Below are density of states near the Fermi level, Fermi velocity and volume per atom for 7 crystals that contain boron. Every value is a calculated result. The calculations used optB88-vdW and were run in VASP 6.6.1.

```
crystal,structure,DOS within 0.2 eV of the Fermi level (states/eV per atom),mean Fermi velocity (×10⁵ m/s),volume per atom (Å³)
AlBPN,Pmm2,0.180,7.913,11.3
HfB,rock salt,0.566,6.689,14.1
PtB,P6_3/mmc,0.391,5.965,11.5
AgB,P6_3/mmc,0.226,5.962,13.1
Hf2BC,R-3m,0.399,5.792,13.3
LiB,P6_3/mmc,0.151,5.735,10.8
LaB2,P6/mmm,0.593,5.047,13.8
```

The volume per atom ranges from 10.8 Å³ for LiB to 14.1 Å³ for HfB. In this table, a larger volume per atom tends to go with a higher density of states near the Fermi level. The tendency has exceptions. HfB and LaB2 are an example of an exception. Although the volume per atom of HfB is larger, at 14.1 Å³ against 13.8 Å³, its density of states near the Fermi level is lower, at 0.566 states/eV per atom against 0.593 states/eV per atom.